### Calculated density of states near the Fermi level, lattice parameter a and basal-plane product of resistivity and mean free path of crystals of space group P3m1

Calculations with r2SCAN, carried out in VASP, yielded the density of states near the Fermi level, lattice parameter a and basal-plane product of resistivity and mean free path of the 17 crystals of space group P3m1 shown in the table. No calculation is involved in the mean atomic mass, which is given by the formula of each crystal.

| crystal | DOS within 0.2 eV of the Fermi level (states/eV per atom) | a (Å) | basal-plane product of resistivity and mean free path (×10⁻¹⁶ Ω m²) | mean atomic mass (u) |
|---|---|---|---|---|
| TiWC | 0.24 | 3.00 | 56.5 | 81.24 |
| TaNbC | 0.24 | 3.13 | 25.9 | 95.29 |
| HfTiCN | 0.34 | 3.09 | 20.6 | 63.09 |
| WSi2C3 | 0.25 | 3.10 | 19.1 | 46.01 |
| AlWN2 | 0.65 | 2.98 | 15.9 | 59.71 |
| AlWAsC | 0.54 | 3.61 | 14.0 | 74.44 |
| Ti2AlCu | 0.54 | 2.86 | 13.8 | 46.57 |
| AuPd2SnSb | 0.36 | 4.50 | 12.7 | 130.06 |
| InAgAu2Sb | 0.37 | 4.31 | 11.8 | 147.68 |
| NbVSi | 0.52 | 3.28 | 10.6 | 57.31 |
| Ti2AlPt | 0.70 | 2.92 | 10.4 | 79.45 |
| TiAl2Ag | 0.89 | 2.87 | 10.4 | 52.43 |
| InAu2SnSb | 0.44 | 4.47 | 10.2 | 149.85 |
| HfTiAsC | 0.68 | 3.31 | 10.2 | 78.32 |
| InAuPd2Sn | 0.38 | 4.46 | 10.2 | 128.67 |
| TaWN2 | 0.73 | 3.05 | 9.2 | 98.20 |
| NbVB | 0.69 | 3.07 | 8.1 | 51.55 |

As a rule, crystals whose basal-plane product of resistivity and mean free path is larger have a lower density of states near the Fermi level. The tendency is not followed by AlWN2 and InAuPd2Sn. Although the basal-plane product of resistivity and mean free path of AlWN2 is larger (15.9 ×10⁻¹⁶ Ω m² against 10.2 ×10⁻¹⁶ Ω m²), its density of states near the Fermi level is higher than that of InAuPd2Sn (0.65 states/eV per atom against 0.38 states/eV per atom). The largest basal-plane product of resistivity and mean free path in the table is found for TiWC (56.5 ×10⁻¹⁶ Ω m²), the smallest for NbVB (8.1 ×10⁻¹⁶ Ω m²).